18 crystals of space group P-6m2 listed. Their formation energy and maximum zone-centre phonon frequency without LO shift were calculated with PBEsol, run in the unnamed plane-wave code.

| crystal | formation energy (eV/atom) | max. phonon at Γ, no LO shift (cm⁻¹) |
|---|---|---|
| La2ScAlO6 | −3.32 | 856.57 |
| YGaIn2O6 | −2.08 | 679.37 |
| HfNb5N6 | −1.40 | 659.68 |
| Hf4BiAsP2 | −1.07 | 388.96 |
| NbW2CN2 | −0.70 | 702.80 |
| CaAlGe | −0.47 | 375.05 |
| HfGeN2 | −0.47 | 574.61 |
| ZrGeN2 | −0.45 | 552.10 |
| TaRh6Mo | −0.44 | 252.06 |
| K2ZnCdP2 | −0.37 | 329.05 |
| TiWSi2 | −0.35 | 424.14 |
| NbAlWC | −0.33 | 671.60 |
| Ni2SeS | −0.32 | 242.01 |
| Cu2SeS | −0.09 | 222.23 |
| Ru2Mo3N5 | −0.07 | 616.05 |
| CuRu5 | 0.09 | 273.90 |
| HfAlW | 0.15 | 235.32 |
| HfTaCu2 | 0.26 | 203.79 |

Trend: higher maximum zone-centre phonon frequency without LO shift, lower formation energy. It holds for most rows, not all. Not all pairs follow. For NbAlWC, maximum zone-centre phonon frequency without LO shift is 671.60 cm⁻¹ and formation energy is −0.33 eV/atom. For Hf4BiAsP2, maximum zone-centre phonon frequency without LO shift is 388.96 cm⁻¹ and formation energy is −1.07 eV/atom. So the higher maximum zone-centre phonon frequency without LO shift comes with the higher formation energy here. La2ScAlO6 has the highest maximum zone-centre phonon frequency without LO shift in the table, 856.57 cm⁻¹. HfTaCu2 has the lowest, 203.79 cm⁻¹. Average maximum zone-centre phonon frequency without LO shift: 233.31 cm⁻¹ over the 3 crystals that contain copper, 503.96 cm⁻¹ over all others. YGaIn2O6 and NbAlWC have nearly the same maximum zone-centre phonon frequency without LO shift (679.37 cm⁻¹ and 671.60 cm⁻¹). Their formation energies differ clearly: −2.08 eV/atom and −0.33 eV/atom. These calculations do not show whether all of these crystals can be made. Some exist only on paper.